The table lists the mean nearest-neighbour distance, phonon-limited hole mobility at 300 K and elastic constant C13 of 6 crystals of space group P-4m2, as calculated with PBEsol in Quantum ESPRESSO. Mobilities combine HSE06 bands (VASP) with GGA electron–phonon couplings (Quantum ESPRESSO).

\begin{tabular}{lrrr}
\hline
crystal & mean nearest-neighbour distance (Å) & hole mobility at 300 K (cm²/(V s)) & C13 (GPa) \\
\hline
AlB3N4 & 1.6234 & 52.51 & 173.8 \\
ScAlN2 & 1.9660 & 51.41 & 143.7 \\
GaInN2 & 2.0156 & 121.43 & 130.2 \\
AlBAs2 & 2.2159 & 837.38 & 62.2 \\
GaAlAs2 & 2.4551 & 222.35 & 51.8 \\
ZnCdSe2 & 2.4995 & 69.58 & 50.1 \\
\hline
\end{tabular}

The largest mean nearest-neighbour distance in the table is found for ZnCdSe2 (2.4995 Å), the smallest for AlB3N4 (1.6234 Å). Ranking by mean nearest-neighbour distance gives the sequence obtained by ranking by elastic constant C13, reversed, with no exceptions.